Calculated density of states near the Fermi level and change in volume per atom of point defects in crystals that contain silicon

Listed here are the density of states near the Fermi level and change in volume per atom of 15 point defects in crystals that contain silicon. Each value was computed with PBE in VASP.

| crystal | crystal structure | defect | DOS within 0.4 eV of the Fermi level (states/eV per atom) | change in volume (%) |
|---|---|---|---|---|
| TiTaSiGe | Pmm2 | 25% Al | 0.5 | 0.0 |
| CoNiPt2Si4 | Pm | 12.5% Ag, +0.5% biaxial strain in the (001) plane | 0.3 | 0.4 |
| Si4GeC3 | Cm | 16.7% As | 0.1 | 8.7 |
| SiGe2Sn | R3m | 14.3% B | 0.1 | −3.3 |
| CuSi2P3 | P3m1 | Ge-doped, cell of 24 atoms | 0.3 | 1.4 |
| Hf5Si3N | P6_3/mcm | V-doped, cell of 36 atoms | 0.4 | −1.5 |
| SrAl2Si2 | P-3m1 | Cd-doped, cell of 30 atoms | 0.2 | 1.2 |
| Pt4Si3Ge | Pm | 16.7% Zn | 0.2 | −0.1 |
| Si3Sn | P-6m2 | Sb-doped, cell of 32 atoms | 0.1 | 1.8 |
| LaRuSi | P4/nmm | Sb-doped, cell of 24 atoms | 0.7 | 2.0 |
| Ta3NbSi4C8 | P3m1 | 8.33% Sb | 0.2 | 1.7 |
| Si4C | C2/m | 6.25% P | 0.3 | 5.8 |
| TiSi2 | Cmcm | Ta-doped, cell of 30 atoms | 0.3 | 0.4 |
| NiPtSi2 | Pmn2_1 | 25% Pd, −3.6% biaxial strain in the (010) plane | 0.3 | 1.7 |
| LaRu3Si2 | P6/mmm | 8.33% Ga | 0.8 | 0.3 |

At 8.7 %, the change in volume per atom of Si4GeC3 with 16.7% As is the largest here. The change in volume per atom of SiGe2Sn with 14.3% B, −3.3 %, is the smallest. Sorting these crystals by density of states near the Fermi level gives no clear order in change in volume per atom.